## Crystals of space group P2/m: calculated volumes per atom

Calculations with r2SCAN in VASP 6.6.1 supply the volumes per atom of the 11 crystals of space group P2/m gathered in the following table. Only the mean atomic mass was not calculated, since it follows directly from the formula.

```
crystal       mean atomic mass (u)  volume per atom (Å³)
MgSn2PbTe4                     122                  31.7
HfTiTe2Se2                     107                  27.7
Ge2Sn4Te3Se3                   103                  28.0
NbMoAs4                         81                  17.6
AlCuAg2                         77                  15.2
PtSnS4                          74                  20.2
ZrNb2N3                         53                  11.2
IrRu3O8                         52                  10.5
NbVMo2S8                        49                  17.7
Nb3WO8                          49                  11.6
Zr2SiGeO8                       34                  10.7
```

Crystals with a higher mean atomic mass mostly have a larger volume per atom as well. Against this tendency, ZrNb2N3 has a higher mean atomic mass than NbVMo2S8 (53 u against 49 u) but a smaller volume per atom (11.2 Å³ against 17.7 Å³).

NbMoAs4 and PtSnS4 likewise run against the tendency, since NbMoAs4 combines a higher mean atomic mass (81 u versus 74 u for PtSnS4) with a volume per atom of 17.6 Å³, which is smaller than the 20.2 Å³ found for PtSnS4. On average, the volume per atom is 29.1 Å³ for the 3 crystals that contain tellurium, against 14.3 Å³ for the rest. At the top of the range in volume per atom stands MgSn2PbTe4 with 31.7 Å³, while IrRu3O8, with 10.5 Å³, sits at the bottom.